### Crystals of space group F-43m: volume per atom and density

We calculated the volume per atom and density of 7 crystals of space group F-43m with LDA, using SIESTA. The results are listed below. The mean atomic mass is not a calculated result. It follows directly from the formula.

| crystal | mean atomic mass (u) | volume per atom (Å³) | density (g/cm³) |
|---|---|---|---|
| ZnAl4CdO8 | 29.55 | 9.79 | 5.0 |
| BaSnSO6 | 42.68 | 12.20 | 5.8 |
| BaSrZnWO6 | 57.02 | 12.53 | 7.6 |
| BaTiSnPbO6 | 60.71 | 12.79 | 7.9 |
| BaSrZrHfO6 | 59.07 | 13.91 | 7.1 |
| CuAgAuSn | 121.77 | 16.49 | 12.3 |
| HgSO4 | 49.44 | 24.36 | 3.4 |

The density is highest for CuAgAuSn, at 12.3 g/cm³, and lowest for HgSO4, at 3.4 g/cm³. Compared pair by pair, the crystal whose density is higher usually has the higher mean atomic mass too. The tendency does not hold for ZnAl4CdO8 and HgSO4. Although ZnAl4CdO8 has a higher density (5.0 g/cm³ against 3.4 g/cm³), its mean atomic mass of 29.55 u is lower than the 49.44 u of HgSO4. HgSO4 is less dense than ZnAl4CdO8 even though its atoms are heavier. The reason is the room its atoms take up, with a volume per atom of 24.36 Å³ against 9.79 Å³. The mean density is 8.7 g/cm³ among the 3 crystals that contain tin and 5.8 g/cm³ among the rest.